This table summarises the minimum direct gap, maximum zone-centre phonon frequency without LO shift and formation energy of 7 crystals that contain lead. Each value comes from a PBEsol calculation run in Quantum ESPRESSO.

```
crystal	structure	minimum direct gap (eV)	max. phonon at Γ, no LO shift (cm⁻¹)	formation energy (eV/atom)
SrPbF4	P4/mmm	4.84	338.8	-3.16
PbZrO3	cubic perovskite	2.37	549.6	-2.51
PbTiO3	cubic perovskite	1.61	486.4	-2.38
ZnPbSe2	P6_3mc	1.32	208.3	-0.43
Ba2PbAs2	Cmc2_1	0.55	166.1	-0.85
MgPb3S4	R-3m	0.51	277.2	-0.75
HgPbTe2	P3m1	0.45	135.4	-0.09
```

As a rule, though not in every case, the minimum direct gap is smaller where the formation energy is higher. ZnPbSe2 and Ba2PbAs2 go against this tendency. ZnPbSe2 has the higher formation energy (−0.43 eV/atom against −0.85 eV/atom), yet its minimum direct gap is larger (1.32 eV against 0.55 eV).